This table lists 13 point defects in crystals that contain carbon. For each one it gives the defect formation energy and density of states near the Fermi level. All values were calculated with LDA in Quantum ESPRESSO 7.5.

```
crystal    crystal structure                                                                  defect  defect formation energy (eV)  DOS within 0.4 eV of the Fermi level (states/eV per atom)
Si2GeC                   R3m                                        F interstitial, cell of 29 atoms                          -4.2                                                        0.2
HfTi2CN2               P-3m1                                            Hf vacancy, cell of 23 atoms                           4.2                                                        0.2
Si5Ge2C3                 R3m                        C-on-Si antisite (site 5 of 5), cell of 30 atoms                           4.3                                                        0.2
Ti2CN                   R-3m  Ti vacancy, +1.5% biaxial strain in the (0001) plane, cell of 27 atoms                           6.5                                                        0.2
HfTaCN                   R3m                                            Ta vacancy, cell of 27 atoms                           3.3                                                        0.2
LaB4C2                P4/mmm                                       B-on-C antisite, cell of 28 atoms                          -2.3                                                        0.3
NbSiC2                  P3m1                              C vacancy (next to 4 Nb), cell of 31 atoms                           0.4                                                        0.3
NbW2CN2                P-6m2                                             N vacancy, cell of 23 atoms                           3.9                                                        0.3
Ti5Al2C3                R-3m                                        O interstitial, cell of 41 atoms                          -4.4                                                        0.3
Hf2TiAlC4               Pmmm                                            Hf vacancy, cell of 31 atoms                           9.4                                                        0.3
ScZr2C3               I4/mmm                                            Sc vacancy, cell of 29 atoms                           8.6                                                        0.4
Nb3CN2                   R32                                       C-on-N antisite, cell of 24 atoms                           2.8                                                        0.4
Ti4AlInC2              P-6m2                                             C vacancy, cell of 31 atoms                           3.3                                                        0.5
```

What about the density of states near the Fermi level and the defect formation energy? In this table I don't see a clear link between them. For the defect formation energy, the two ends are the Hf vacancy in Hf2TiAlC4 at 9.4 eV and the O interstitial in Ti5Al2C3 at -4.4 eV. These are neutral defects. Any atom added or removed comes from or goes to the pure element.